This table records the mean nearest-neighbour distance and phonon-limited resistivity at 300 K calculated for 19 crystals that contain molybdenum. The unnamed code was used with PBEsol throughout. The mean atomic mass in the table was not a result of the calculations but followed from the formula.

<table>
<tr><th>crystal</th><th>mean atomic mass (u)</th><th>mean nearest-neighbour distance (Å)</th><th>resistivity from phonons at 300 K (μΩ cm)</th></tr>
<tr><td>NbMo2CN2 (P-6m2)</td><td>54</td><td>2.18</td><td>14</td></tr>
<tr><td>TiMo2Si6 (C222)</td><td>45</td><td>2.51</td><td>68</td></tr>
<tr><td>MoSb (WC type)</td><td>109</td><td>2.71</td><td>21</td></tr>
<tr><td>TaReMoP3 (P-6)</td><td>93</td><td>2.44</td><td>41</td></tr>
<tr><td>TaMo (P4/mmm)</td><td>138</td><td>2.76</td><td>7</td></tr>
<tr><td>TiMo (P2_1/m)</td><td>72</td><td>2.63</td><td>25</td></tr>
<tr><td>W3Mo (Cmcm)</td><td>162</td><td>2.72</td><td>5</td></tr>
<tr><td>V3Mo5 (Im-3m)</td><td>79</td><td>2.65</td><td>5</td></tr>
<tr><td>V3Mo (Cmcm)</td><td>62</td><td>2.55</td><td>21</td></tr>
<tr><td>NbMo (P2_1/m)</td><td>94</td><td>2.73</td><td>5</td></tr>
<tr><td>ZrMoC (I4_1md)</td><td>66</td><td>2.08</td><td>87</td></tr>
<tr><td>Al2W3Mo3 (R32)</td><td>112</td><td>2.54</td><td>24</td></tr>
<tr><td>TaWMo2 (Cmm2)</td><td>139</td><td>2.71</td><td>5</td></tr>
<tr><td>TaMoN2 (Imm2)</td><td>76</td><td>2.17</td><td>21</td></tr>
<tr><td>TaMoC2 (P-3m1)</td><td>75</td><td>2.22</td><td>38</td></tr>
<tr><td>W3Mo (P4_2/mmc)</td><td>162</td><td>2.58</td><td>15</td></tr>
<tr><td>TaWMo (I4mm)</td><td>154</td><td>2.73</td><td>4</td></tr>
<tr><td>TaNbMo (P3m1)</td><td>123</td><td>2.75</td><td>10</td></tr>
<tr><td>Ti3Mo5 (Im-3m)</td><td>78</td><td>2.70</td><td>17</td></tr>
</table>

The calculated phonon-limited resistivity at 300 K was highest for ZrMoC (87 μΩ cm) and lowest for TaWMo (4 μΩ cm). In most cases, a higher phonon-limited resistivity at 300 K went with a smaller mean nearest-neighbour distance. One counterexample was TiMo, whose phonon-limited resistivity at 300 K of 25 μΩ cm was higher than that of NbMo2CN2, at 14 μΩ cm. Its mean nearest-neighbour distance, 2.63 Å, was nevertheless larger than the 2.18 Å found for NbMo2CN2. The 3 crystals that contain carbon had a mean phonon-limited resistivity at 300 K of 46 μΩ cm, the others one of 18 μΩ cm.